Results for crystals that contain sodium: effective electron mass and band gap

Using VASP 6.6.1 at the mBJ level, we calculated the effective electron mass and band gap of 8 crystals that contain sodium. The values are listed below. Each crystal structure was first relaxed with PBEsol, and the calculations were then performed on the relaxed structures.

```
crystal	structure	electron mass (mₑ)	band gap (eV)
NaLi4F5	I4/mmm	0.8	11.52
NaLiMgGeO4	C2/m	0.5	5.37
Na2WSnO6	R-3	0.6	3.73
Na2ZnSnO4	P1	0.5	3.13
Na2CdSe2	Ibam	0.3	2.90
Na3Li3Sb2	P-6m2	0.4	1.95
Na2LiSb	P6_3mc	0.2	1.85
NaAsTeSe	P3m1	0.3	0.82
```

At the top of the range for effective electron mass is NaLi4F5, with 0.8 mₑ. At the bottom is Na2LiSb, with 0.2 mₑ. If the crystals are compared in pairs, the one with the larger effective electron mass usually also has the larger band gap. Na2WSnO6 and NaLiMgGeO4 go against this tendency. The effective electron mass is larger for Na2WSnO6 (0.6 mₑ) than for NaLiMgGeO4 (0.5 mₑ), whereas the band gap of Na2WSnO6, 3.73 eV, is smaller than that of NaLiMgGeO4, 5.37 eV.